Density, shear modulus and longitudinal speed of sound of crystals of space group P-3m1 that contain oxygen

What we had here were 17 crystals of space group P-3m1 that contain oxygen, and for each of them we calculated the density, shear modulus and longitudinal speed of sound with SevenNet-l3i5, using SevenNet 0.13.0.

| crystal | density (g/cm³) | shear modulus (GPa) | longitudinal speed of sound (km/s) |
|---|---|---|---|
| Ga2InBiO6 | 7.201 | 56 | 5.657 |
| Na3TaSb2O9 | 5.661 | 107 | 7.442 |
| ScGa3Cu4O8 | 5.611 | 51 | 6.239 |
| Ba2SrHf3O9 | 7.882 | 97 | 6.058 |
| BaSr2Ti3O9 | 5.289 | 99 | 7.482 |
| AlGa2InO6 | 5.697 | 67 | 6.937 |
| Ba2SrZr3O9 | 5.680 | 85 | 6.819 |
| Sr3HfTi2O9 | 5.848 | 95 | 7.034 |
| ScGa2InO6 | 5.636 | 74 | 6.931 |
| La3Al2GaO9 | 6.669 | 107 | 7.042 |
| Ba2SrNb3O9 | 6.149 | 75 | 6.599 |
| LaTiAl2O6 | 4.829 | 56 | 7.011 |
| Ba3Ti2NbO9 | 6.067 | 82 | 6.458 |
| BaSr2HfTi2O9 | 6.149 | 94 | 6.841 |
| LaYFe2O6 | 5.247 | 48 | 6.335 |
| LaYMn2O6 | 5.221 | 56 | 6.471 |
| Ba2SrTi3O9 | 5.599 | 98 | 7.254 |

- There was a rough trend: a higher longitudinal speed of sound tended to come with a higher shear modulus.
- An exception we marked was LaTiAl2O6. Its longitudinal speed of sound of 7.011 km/s was higher than the 6.058 km/s of Ba2SrHf3O9, but its shear modulus of 56 GPa came out lower than the 97 GPa of Ba2SrHf3O9.
- When we split the table, the 7 crystals that contain strontium averaged a shear modulus of 92 GPa and the rest one of 70 GPa.
- The longitudinal speed of sound alone did not settle the shear modulus. La3Al2GaO9 at 7.042 km/s and LaTiAl2O6 at 7.011 km/s were close in longitudinal speed of sound, yet their shear moduli were 107 GPa and 56 GPa.